The volume per atom, formation energy, density of states near the Fermi level and density of 15 crystals that contain silicon were calculated with WC. The program was SIESTA 5.4.2. The results are in the table. These calculations do not show whether all of these crystals can be made. Some exist only on paper.

| crystal | structure | volume per atom (Å³) | formation energy (eV/atom) | DOS within 0.2 eV of the Fermi level (states/eV per atom) | density (g/cm³) |
|---|---|---|---|---|---|
| Ti3TaSi4 | Pmmm | 14.64 | -0.525 | 0.58 | 6.196 |
| La2NiSiTe6 | P4/mmm | 28.21 | -0.498 | 0.56 | 6.652 |
| BaLaSi4 | P2/m | 22.86 | -0.550 | 0.48 | 4.705 |
| TiSi | I-4m2 | 15.62 | -0.336 | 0.40 | 4.037 |
| ZrNbPd2Si4 | Pm | 15.67 | -0.514 | 0.38 | 6.745 |
| ZrTaSiN | R3m | 14.48 | -1.002 | 0.38 | 9.008 |
| HfPt4Si3 | Pm | 16.16 | -0.729 | 0.37 | 13.396 |
| TiNbMoSi6 | P2 | 13.94 | -0.607 | 0.34 | 5.364 |
| Ni2Pd2Si3Ge | Pm | 13.75 | -0.460 | 0.30 | 7.351 |
| Co2Pt2Si3Ge | Pm | 13.61 | -0.578 | 0.26 | 10.143 |
| Pt2SiGe | Pmc2_1 | 15.83 | -0.558 | 0.24 | 12.871 |
| Pt4Si3Ge | Pm | 15.47 | -0.630 | 0.24 | 12.578 |
| Si2GeC | R3m | 15.05 | 0.335 | 0.22 | 3.885 |
| NaAlSi | P4/nmm | 20.69 | -0.110 | 0.15 | 2.088 |
| Si7C | P3m1 | 17.73 | 0.236 | 0.10 | 2.442 |

HfPt4Si3 has the highest density in the table, 13.396 g/cm³. The lowest density belongs to NaAlSi, with 2.088 g/cm³. There is a trend. A higher formation energy tends to go with a lower density. Compare Ni2Pd2Si3Ge and BaLaSi4. The formation energy is higher for Ni2Pd2Si3Ge, -0.460 eV/atom against -0.550 eV/atom. Still, the density of Ni2Pd2Si3Ge is higher, 7.351 g/cm³ against 4.705 g/cm³. BaLaSi4 and Pt2SiGe have nearly the same formation energy, -0.550 eV/atom and -0.558 eV/atom. Their density differs clearly: 4.705 g/cm³ against 12.871 g/cm³.